Calculated values (MACE-MPA-0, MACE) of the minimum optical phonon frequency, mean nearest-neighbour distance and maximum zone-centre phonon frequency without LO shift are listed for 14 crystals that contain bismuth.

```
crystal,structure,min. optical phonon at Γ (cm⁻¹),mean nearest-neighbour distance (Å),"max. phonon at Γ, no LO shift (cm⁻¹)"
La2TiBiO6,P4/mmm,-256,2.1752,680.5
ScAl2BiO6,R32,-218,1.9753,731.6
Sc2TiBiO6,R32,-285,2.0101,630.5
VBiO3,P4mm,-99,2.0550,544.7
Ca2TaBiO6,P4/mmm,-231,2.2123,789.6
TaBiSe4,Cmmm,-60,2.6150,215.8
AgSnBi,R-3m,32,2.8949,139.8
TlBiSeO,C2/m,-153,2.6702,354.0
AgAu3Bi4O8,Imm2,22,2.1077,536.0
LaSc2BiO6,R32,-112,2.1570,647.1
Li3Bi,Fm-3m,173,2.9112,319.6
AgPtRhBi,F-43m,80,2.8805,130.8
Ca2LiBiO4,P4/mmm,-207,2.2335,527.3
MnCdBi2,P4/nmm,-38,3.0595,136.7
```

The highest maximum zone-centre phonon frequency without LO shift belongs to Ca2TaBiO6, at 789.6 cm⁻¹. The lowest belongs to AgPtRhBi, at 130.8 cm⁻¹. Mean nearest-neighbour distance and maximum zone-centre phonon frequency without LO shift mostly run opposite: a larger mean nearest-neighbour distance usually means a lower maximum zone-centre phonon frequency without LO shift. This does not hold for Ca2TaBiO6 and Sc2TiBiO6. The mean nearest-neighbour distance of Ca2TaBiO6, 2.2123 Å, exceeds the 2.0101 Å of Sc2TiBiO6, but the maximum zone-centre phonon frequency without LO shift of Ca2TaBiO6 is higher: 789.6 cm⁻¹ against 630.5 cm⁻¹. Of the crystals, 9 contain oxygen. Their mean maximum zone-centre phonon frequency without LO shift is 604.6 cm⁻¹, against 188.5 cm⁻¹ for the others.

The phonon table uses negative numbers to denote imaginary frequencies. An imaginary frequency means the structure is unstable in the form considered.